This table holds the change in volume per atom, distance to the site's neighbours and substitution energy for 9 aluminium-doped crystals. None of it is measured: the numbers were computed with SevenNet-l3i5, using SevenNet.

| crystal | crystal structure | defect | change in volume (%) | mean distance to neighbours (Å) | substitution energy (eV) |
|---|---|---|---|---|---|
| MoSi2 | I4/mmm | Al-doped, cell of 27 atoms | 0.534 | 2.633 | -0.04 |
| SiGe3O8 | R-3 | Al-doped, cell of 24 atoms | 0.425 | 1.973 | -2.44 |
| Zn2CdTe3 | P6_3mc | Al-doped, cell of 36 atoms | 0.110 | 2.694 | 0.06 |
| Si5GeSnC5 | P3m1 | Al-doped, cell of 48 atoms | 0.719 | 2.037 | 0.33 |
| Si6Ge5C | P3m1 | Al-doped, cell of 36 atoms | 0.792 | 2.471 | 0.16 |
| TaW2C | R-3m | Al-doped, cell of 28 atoms | -0.802 | 2.926 | 0.08 |
| TiTaSi4 | Amm2 | Al-doped, cell of 30 atoms | -0.059 | 2.602 | 0.03 |
| ZnPd6Pb | P4/mmm | Al-doped, cell of 32 atoms | -1.943 | 2.767 | -1.51 |
| SiO2 | R32 | Al-doped, cell of 27 atoms | 3.702 | 1.750 | 2.06 |

Crystals with a larger distance to the site's neighbours tend to have a smaller change in volume per atom, though this is a tendency and not a strict rule. For Al-doped Si6Ge5C and Al-doped SiGe3O8 the rule breaks down. The distance to the site's neighbours is 2.471 Å for Al-doped Si6Ge5C and 1.973 Å for Al-doped SiGe3O8, while the change in volume per atom is 0.792 % for Al-doped Si6Ge5C and 0.425 % for Al-doped SiGe3O8, so the change in volume per atom of Al-doped Si6Ge5C is larger. Keep in mind that the defects are neutral and that their energies assume atoms are exchanged with the pure elements.